Table of band gap, ionisation energy and electron affinity for sheets that contain selenium

This table contains 11 sheets that contain selenium. Their band gap, ionisation energy and electron affinity were computed with PBE in CP2K 2026.2. The structures used had been relaxed beforehand with PBE+D3(BJ).

| crystal | form | band gap (eV) | ionisation energy (eV) | electron affinity (eV) |
|---|---|---|---|---|
| MoSe2 | single layer | 1.57 | 5.3 | 3.742 |
| WMoSe4 | single layer | 1.55 | 5.2 | 3.650 |
| WSe2 | turned 180°, Se over a hollow | 1.39 | 4.9 | 3.496 |
| W2Se3S | 2 layers | 1.33 | 5.1 | 3.791 |
| Re3Te2Se2Br | single layer | 0.79 | 5.8 | 5.021 |
| Ta2Se5 | 2 layers | 0.65 | 6.1 | 5.436 |
| PtSnSe4 | 2 layers | 0.62 | 5.4 | 4.823 |
| Ta2GaBiSe8 | single layer | 0.44 | 5.6 | 5.188 |
| HfSe2 | 4 layers | 0.42 | 5.5 | 5.046 |
| HfSn2Se6 | single layer | 0.36 | 5.9 | 5.566 |
| VPt2Se6 | 2 layers | 0.21 | 5.0 | 4.781 |

The electron affinity ranges from 3.496 eV for WSe2 to 5.566 eV for HfSn2Se6. In most cases, the electron affinity is larger where the ionisation energy is higher. The tendency is not followed by MoSe2 and VPt2Se6. Although the ionisation energy of MoSe2 is higher (5.3 eV against 5.0 eV), its electron affinity is smaller than that of VPt2Se6 (3.742 eV against 4.781 eV). The 3 crystals that contain tungsten have a mean electron affinity of 3.646 eV, against 4.950 eV for the remaining ones.